Net spin moment per atom and formation energy of crystals that contain iridium

For 13 crystals that contain iridium I computed the net spin moment per atom and formation energy with PBE in VASP, and the results are collected in the table below. The mean atomic mass does not depend on the calculations at all, as it is fixed by the formula.

| crystal | net moment per atom (μB) | formation energy (eV/atom) | mean atomic mass (u) |
|---|---|---|---|
| Cs4PtIrF12 (P-3m1) | 0.056 | -2.19 | 63.7 |
| Ta2IrRuO8 (Cmmm) | 0.073 | -1.85 | 65.3 |
| CaIrO3 (Cmcm) | 0.134 | -1.69 | 56.1 |
| V4Ir7Si2 (Pbam) | 0.153 | -0.53 | 123.5 |
| Ti4Co6IrGe6 (Im-3m) | 0.000 | -0.52 | 69.0 |
| Mn2AlIr5B2 (P4/mbm) | 0.000 | -0.40 | 112.0 |
| Mn4Ir7Ge6 (Im-3m) | 0.000 | -0.21 | 117.7 |
| Mn6CoIrN2 (Fm-3m) | 0.934 | -0.13 | 60.9 |
| Co4Ir (C2/m) | 1.355 | 0.05 | 85.6 |
| Co9RhIr2 (P-62m) | 1.361 | 0.05 | 84.8 |
| Mg2NiIr5C2 (P4/mbm) | 0.000 | 0.07 | 109.2 |
| Mg2CrIr5C2 (P4/mbm) | 0.000 | 0.09 | 108.6 |
| Mg7Co4Ir (Cm) | 0.000 | 0.13 | 49.8 |

In this table the net spin moment per atom and the formation energy show no clear relation to each other.